Band gaps of crystals of space group Cmc2_1, calculated values

For 14 crystals of space group Cmc2_1, the band gaps given below were calculated at the LDA level using Quantum ESPRESSO. The crystal structures had been relaxed beforehand with r2SCAN. The mean atomic mass column follows from the formulas and is not an outcome of the calculations.

```
crystal    band gap (eV)  mean atomic mass (u)
Ag2GeS3              0.4                 64.09
Mg2CdSeS2            2.1                 50.69
Al4CO4               3.8                 20.44
Cu2SiS3              1.2                 41.89
B3P2N                0.7                 18.06
Li2GeS3              2.3                 30.45
Na2GeS3              2.2                 35.80
AuSi2N3              1.7                 49.19
In3As2N              0.0                 84.72
B3AsP2               1.0                 28.22
B3SbP2               0.5                 36.02
In3AsN2              0.0                 74.57
CdHg2SeS2            0.0                109.45
Pd2As                0.0                 95.92
```

A higher mean atomic mass is, for the most part, accompanied by a smaller band gap. The tendency does not hold for Mg2CdSeS2 and B3P2N. Although Mg2CdSeS2 has a higher mean atomic mass (50.69 u, against 18.06 u for B3P2N), its band gap of 2.1 eV is larger than the 0.7 eV of B3P2N. Of the crystals listed, 4 contain arsenic. Their mean band gap is 0.2 eV, while that of the others is 1.5 eV. Na2GeS3 (mean atomic mass 35.80 u, band gap 2.2 eV) and B3SbP2 (mean atomic mass 36.02 u, band gap 0.5 eV) are nearly matched in the first property and distinct in the second.

With LDA, calculated band gaps tend to fall below those obtained by measurement.